Minimum optical phonon frequency, maximum zone-centre phonon frequency without LO shift and band gap in crystals that contain bismuth

The minimum optical phonon frequency, maximum zone-centre phonon frequency without LO shift and band gap of 15 crystals that contain bismuth were calculated with optB88-vdW in CP2K and are tabulated below. The mean atomic mass is not a calculated result but follows from the chemical formula.

| crystal | structure | min. optical phonon at Γ (cm⁻¹) | mean atomic mass (u) | max. phonon at Γ, no LO shift (cm⁻¹) | band gap (eV) |
|---|---|---|---|---|---|
| PbBiAsI2 | P-6m2 | -49.9 | 149.0 | 170.2 | 0.00 |
| GeBi2Te4 | I-4m2 | -108.9 | 143.0 | 99.0 | 0.00 |
| SnBiSbTe4 | R3m | 29.9 | 137.1 | 151.0 | 0.35 |
| GeBiSbTe4 | R3m | 31.9 | 130.5 | 168.1 | 0.32 |
| In4BiSb3 | P-43m | 21.9 | 129.2 | 157.9 | 0.00 |
| AlGaBi2 | I-42d | 42.6 | 128.7 | 271.8 | 0.00 |
| BiSbTeSe2 | R3m | 46.7 | 123.3 | 172.2 | 0.38 |
| HgSiBiN | P3m1 | 33.3 | 112.9 | 779.4 | 0.00 |
| AlInBiAs | P3m1 | 32.5 | 106.4 | 325.6 | 0.00 |
| Bi2S3 | R-3m | 41.8 | 102.8 | 252.9 | 0.53 |
| BiBrO | P4/nmm | 55.1 | 101.6 | 409.8 | 2.13 |
| CsBiS2 | R-3m | 42.5 | 101.5 | 241.7 | 1.20 |
| KCaBi | P4/nmm | 55.4 | 96.1 | 188.4 | 1.02 |
| AuBiCl4 | C2/m | -133.2 | 91.3 | 227.6 | 0.94 |
| Cs2AgBiCl6 | Fm-3m | -31.2 | 79.5 | 269.5 | 1.72 |

The mean atomic mass of BiBrO (101.6 u) is close to that of CsBiS2 (101.5 u), while the band gap is 2.13 eV and 1.20 eV respectively. In most cases the band gap is smaller where the mean atomic mass is higher. SnBiSbTe4 departs from this: its mean atomic mass is higher than that of HgSiBiN (137.1 u against 112.9 u), yet its band gap is larger (0.35 eV against 0.00 eV).

Negative values among the tabulated phonon frequencies correspond to imaginary modes, meaning that the structure in this form is not stable.